## Computed maximum gap near the Fermi level and maximum atomic spin moment for point defects in crystals that contain oxygen

I calculated the maximum gap near the Fermi level and maximum atomic spin moment of 7 point defects in crystals that contain oxygen with LDA, running GPAW, and set out the values in the table below. Before these calculations, I relaxed the structures with a different method, PBE.

```
crystal,crystal structure,defect,max. gap near the Fermi level (eV),max. spin moment of an atom (μB)
Sr2LaFeO6,R-3,"Ba-doped, cell of 30 atoms",0.482,2.41
WMoO6,P4mm,"W vacancy, cell of 31 atoms",1.258,1.13
CdSnO3,R-3,"Sn vacancy, cell of 29 atoms",0.291,0.47
ZnGa2O4,spinel,"N-doped, cell of 28 atoms",1.556,0.21
BiSbO4,C2/c,25% Pb,1.877,0.19
Na3BrO,Pm-3m,25% S,1.974,0.18
SiO2,P3_221,16.7% Al,5.087,0.14
```

Looking down the table, I see that the crystals with a larger maximum gap near the Fermi level mostly show a smaller maximum atomic spin moment. A counterexample: Ba-doped Sr2LaFeO6 (maximum gap near the Fermi level 0.482 eV, maximum atomic spin moment 2.41 μB) and the Sn vacancy in CdSnO3 (maximum gap near the Fermi level 0.291 eV, maximum atomic spin moment 0.47 μB). The maximum gap near the Fermi level of Ba-doped Sr2LaFeO6 is larger, yet its maximum atomic spin moment is larger. Of the crystals in the table, Ba-doped Sr2LaFeO6 has the largest maximum atomic spin moment, 2.41 μB, and SiO2 with 16.7% Al the smallest, 0.14 μB.